Films with (110) faces: electron affinity, band gap and ionisation energy

Below are electron affinity, band gap and ionisation energy of 9 films with (110) faces. We calculated them with GPAW at the r2SCAN level.

```
crystal	crystal structure	film	electron affinity (eV)	band gap (eV)	ionisation energy (eV)
Rb2SiF6(110)	Fm-3m	11.9 Å	0.81	7.7	8.49
SiO2(110)	rutile	5.9 Å	3.34	5.1	8.48
HfSiO4(110)	I4_1/amd	9.3 Å	3.12	5.1	8.23
MgSe(110)	zinc blende	16.8 Å	3.13	3.4	6.50
ZnS(110)	zinc blende	11.6 Å	3.40	2.9	6.32
Al3As2P(110)	–	12 Å, P at the surface	4.26	1.4	5.63
HgSe(110)	zinc blende	13.0 Å	4.95	0.6	5.52
MgSiAs2(110)	I-42d	8.4 Å	4.26	1.1	5.38
InCuSe2(110)	I-42d	6.1 Å	4.39	0.9	5.33
```

The largest band gap in the table belongs to Rb2SiF6(110), at 7.7 eV. The smallest belongs to HgSe(110), at 0.6 eV. A larger band gap mostly goes with a smaller electron affinity here. Compare SiO2(110) (band gap 5.1 eV, electron affinity 3.34 eV) with MgSe(110) (band gap 3.4 eV, electron affinity 3.13 eV). Here the crystal with the larger band gap has the larger electron affinity.